**Table of Poisson's ratio, elastic constant C11 and volume per atom for crystals that contain antimony**

Below you will find 19 crystals that contain antimony, each with its Poisson's ratio, elastic constant C11 and volume per atom as calculated in SevenNet with SevenNet-l3i5.

| crystal | Poisson's ratio | C11 (GPa) | volume per atom (Å³) |
|---|---|---|---|
| BSbO4 (I4_1/amd) | 0.238 | 340 | 9.28 |
| Li2NbSbO6 (R-3) | 0.247 | 255 | 10.95 |
| TaNb3In2Ge4Sb2 (I4mm) | 0.357 | 251 | 19.36 |
| Li2NbSbO6 (P4/m) | 0.234 | 221 | 11.65 |
| SrSb2O6 (P-31m) | 0.287 | 208 | 15.05 |
| CdSbO3 (R3) | 0.366 | 173 | 14.14 |
| Cu6SnSb (P4/mmm) | 0.422 | 154 | 14.61 |
| Ga2SbP (P-4m2) | 0.277 | 104 | 24.94 |
| InAg9SnSb (P4mm) | 0.434 | 93 | 19.55 |
| AgAu2Sb (P-6m2) | 0.461 | 93 | 20.25 |
| LiTi2SbS6 (R3) | 0.337 | 89 | 20.06 |
| Na2Pb6BiSbO12 (R-3) | 0.354 | 88 | 16.23 |
| Al2SbAs (P3m1) | 0.313 | 85 | 26.95 |
| PbSb2O6 (R3) | 0.285 | 79 | 15.24 |
| Ga6InSb5P2 (R3m) | 0.300 | 70 | 27.51 |
| In2SbP (R3m) | 0.309 | 68 | 31.60 |
| AlCdSbSe (R3m) | 0.336 | 66 | 30.05 |
| InBSb2 (R3m) | 0.351 | 55 | 26.65 |
| GaSb (zinc blende) | 0.219 | 41 | 29.32 |

The elastic constant C11 is highest for BSbO4 (340 GPa) and lowest for GaSb (41 GPa). On the whole, the elastic constant C11 goes down as the volume per atom goes up: where the volume per atom is larger, the elastic constant C11 is mostly lower. An example that does not fit is Ga2SbP, whose volume per atom of 24.94 Å³ is larger than the 15.24 Å³ of PbSb2O6, while its elastic constant C11, at 104 GPa, is higher than the 79 GPa of PbSb2O6. TaNb3In2Ge4Sb2 and Cu6SnSb go against the trend as well. The volume per atom of TaNb3In2Ge4Sb2 is larger (19.36 Å³ compared with 14.61 Å³), but its elastic constant C11 (251 GPa) is higher than that of Cu6SnSb (154 GPa).